# Crystals that contain tellurium: calculated mean nearest-neighbour distances

This table collects calculated mean nearest-neighbour distances for 8 crystals that contain tellurium, obtained with MACE-MPA-0 in MACE 0.3.16. The mean atomic mass follows from the chemical formula alone.

\begin{tabular}{lrrr}
\hline
crystal & structure & mean atomic mass (u) & mean nearest-neighbour distance (Å) \\
\hline
Al4AsPTe3 & P-6m2 & 66.3 & 2.63 \\
NbAg3Te3Se & Ima2 & 109.8 & 2.65 \\
MnTe & NiAs type & 91.3 & 2.89 \\
AgInTe2 & P-4m2 & 119.5 & 2.82 \\
Pb2TeS & Pmm2 & 143.5 & 3.01 \\
ScAlTeC & R3m & 52.9 & 2.16 \\
TlCuTe2 & P-4m2 & 130.8 & 2.69 \\
ScGaIn2Te6 & P-6m2 & 111.0 & 2.87 \\
\hline
\end{tabular}

Crystals with a higher mean atomic mass tend to have a larger mean nearest-neighbour distance. Compared with MnTe, TlCuTe2 goes against the tendency. Its mean atomic mass is higher (130.8 u against 91.3 u), but its mean nearest-neighbour distance is smaller (2.69 Å against 2.89 Å). The mean nearest-neighbour distance ranges from 2.16 Å for ScAlTeC to 3.01 Å for Pb2TeS.